Using VASP, the formation energy, density and volume per atom of the 11 crystals of three elements collected in this table were computed with rev-vdW-DF2. The mean atomic mass is not a calculated result but follows directly from the chemical formula.

```
crystal	structure	formation energy (eV/atom)	mean atomic mass (u)	density (g/cm³)	volume per atom (Å³)
Si3GeC6	R3m	0.68	22.90	3.740	10.2
Pt2Se3S	P2_1/m	-0.40	109.86	9.110	20.0
MgZn3I8	P-3m1	-0.93	102.97	5.257	32.5
ZrWTe4	P2/m	-0.34	130.91	8.053	27.0
B5SbP6	Amm2	0.42	30.14	2.945	17.0
Pb2SeO	P-4m2	-0.44	127.34	8.814	24.0
Nb4Te7Se	Cm	-0.49	111.98	7.076	26.3
GeSb4S4	P-3m1	-0.25	76.43	5.121	24.8
TaSnTe4	P-6m2	-0.11	135.01	7.675	29.2
TaMoS4	Pm	-1.11	67.52	6.097	18.4
VS6N2	R3	0.02	30.15	3.071	16.3
```

Moving to entries with a higher mean atomic mass, one usually finds that the volume per atom is larger as well. One deviation concerns Pb2SeO and MgZn3I8, where the mean atomic mass is higher for Pb2SeO (127.34 u, compared with 102.97 u for MgZn3I8) but the volume per atom of Pb2SeO (24.0 Å³) is smaller than that of MgZn3I8 (32.5 Å³).